The table below collects the mean nearest-neighbour distance and surface energy of 11 films with (100) faces, all of which were calculated at the PET-OMat-S level with UPET.

\begin{tabular}{lrrrr}
\hline
crystal & crystal structure & film & mean nearest-neighbour distance (Å) & surface energy (J/m²) \\
\hline
Ga2O3(100) & C2/m & 6.0 Å & 1.887 & 0.4 \\
In5SbP4(100) & I-4m2 & 8.5 Å & 2.592 & 0.5 \\
BeAg2SnSe4(100) & I-4 & 11.8 Å & 2.396 & 0.5 \\
LiMnAsO4(100) & I-4 & 7.5 Å & 1.787 & 0.6 \\
GaAlAs2(100) & C2 & 8.1 Å & 2.463 & 0.6 \\
LaRhGe3(100) & I4mm & 8.8 Å & 2.597 & 0.9 \\
NiSb2(100) & Pnnm & 7.8 Å & 2.471 & 0.9 \\
YMnAl(100) & P4/nmm & 4.2 Å & 2.419 & 1.3 \\
SiC(100) & C2/m & 19.9 Å & 1.742 & 1.4 \\
TiCoNiSi6(100) & I4mm & 5.5 Å & 2.346 & 1.4 \\
TaSiAs(100) & P4/nmm & 7.0 Å & 2.588 & 1.9 \\
\hline
\end{tabular}

SiC(100) has the smallest mean nearest-neighbour distance in the table, 1.742 Å, whereas that of LaRhGe3(100), 2.597 Å, is the largest. Knowing the mean nearest-neighbour distance of a crystal in this set says little about its surface energy, since the two vary without any evident pattern. The comparison of In5SbP4(100) and TaSiAs(100) is instructive: their mean nearest-neighbour distances, 2.592 Å and 2.588 Å, nearly coincide, yet their surface energies of 0.5 J/m² and 1.9 J/m² are clearly apart.